Calculations with PBE+U in SIESTA 5.4.2 supplied the band gaps shown for the 8 crystals of space group Amm2 that contain oxygen in this table. The geometries are taken from an earlier relaxation carried out with PBEsol. Unlike the other columns, the mean atomic mass comes from the formula alone and not from the calculations.

```
crystal	mean atomic mass (u)	band gap (eV)
SrTiO3	36.7	2.25
BaSrTi2O6	41.7	2.43
BaCaTi2O6	36.9	2.55
Sr2ZrTiO6	41.0	3.04
KLaZr2O6	45.6	3.19
BaSrZr2O6	50.3	3.22
KScHf2O6	53.7	3.44
KHf2BiO6	70.1	3.52
```

No crystal here exceeds KHf2BiO6 in band gap, and none falls below SrTiO3, whose value of 2.25 eV compares with 3.52 eV for KHf2BiO6. As a rule, though with exceptions, a crystal whose mean atomic mass is higher also has a larger band gap.

Not every pair follows it, however. For BaSrTi2O6 the mean atomic mass is 41.7 u and for BaCaTi2O6 it is 36.9 u, so BaSrTi2O6 has the higher mean atomic mass, but its band gap of 2.43 eV is smaller than the 2.55 eV found for BaCaTi2O6. Averaged over the 4 crystals that contain titanium, the band gap is 2.57 eV, against 3.34 eV for the rest. Although BaSrTi2O6 and Sr2ZrTiO6 are almost equal in mean atomic mass (41.7 u and 41.0 u), they differ markedly in band gap (2.43 eV and 3.04 eV).